**Table of density and mean nearest-neighbour distance for crystals that contain aluminium**

This entry collects density and mean nearest-neighbour distance for 14 crystals that contain aluminium. The values come from SevenNet-0 calculations carried out in SevenNet. Unlike the other columns, the mean atomic mass is fixed by the formula and was not calculated.

<table>
<tr><th>crystal</th><th>structure</th><th>density (g/cm³)</th><th>mean nearest-neighbour distance (Å)</th><th>mean atomic mass (u)</th></tr>
<tr><td>ErAl2</td><td>cubic Laves</td><td>6.15</td><td>2.922</td><td>74</td></tr>
<tr><td>AlGaIn2Se6</td><td>R3</td><td>5.49</td><td>2.595</td><td>80</td></tr>
<tr><td>Al4Ni3Pt</td><td>P4/mmm</td><td>7.81</td><td>2.527</td><td>60</td></tr>
<tr><td>AlGaIn2As2P2</td><td>Pmm2</td><td>4.50</td><td>2.475</td><td>67</td></tr>
<tr><td>Mn2Al2SiGe</td><td>P4/nmm</td><td>5.06</td><td>2.472</td><td>44</td></tr>
<tr><td>Mn5Al2</td><td>R-3m</td><td>6.57</td><td>2.424</td><td>47</td></tr>
<tr><td>Al2GaCo2</td><td>P3m1</td><td>5.93</td><td>2.413</td><td>48</td></tr>
<tr><td>La2YAlO6</td><td>P4/mmm</td><td>5.94</td><td>2.121</td><td>49</td></tr>
<tr><td>Lu2AlGaO6</td><td>R3</td><td>8.20</td><td>1.979</td><td>54</td></tr>
<tr><td>Zn2Al2O5</td><td>P6_3/mmc</td><td>4.62</td><td>1.939</td><td>29</td></tr>
<tr><td>TiAl2PbO6</td><td>R32</td><td>6.35</td><td>1.923</td><td>41</td></tr>
<tr><td>TaAlO4</td><td>Pnc2</td><td>7.23</td><td>1.909</td><td>45</td></tr>
<tr><td>TaAlO4</td><td>Pbcn</td><td>7.32</td><td>1.906</td><td>45</td></tr>
<tr><td>AlGaB2N4</td><td>Cm</td><td>4.31</td><td>1.671</td><td>22</td></tr>
</table>

ErAl2 has the largest mean nearest-neighbour distance in the table, at 2.922 Å, while AlGaB2N4 has the smallest, at 1.671 Å. Where the mean nearest-neighbour distance is larger, the mean atomic mass is usually higher too, although the relation is not strict. The tendency does not hold for Mn2Al2SiGe and Lu2AlGaO6. Although Mn2Al2SiGe has a larger mean nearest-neighbour distance (2.472 Å, against 1.979 Å for Lu2AlGaO6), its mean atomic mass of 44 u is lower than the 54 u of Lu2AlGaO6.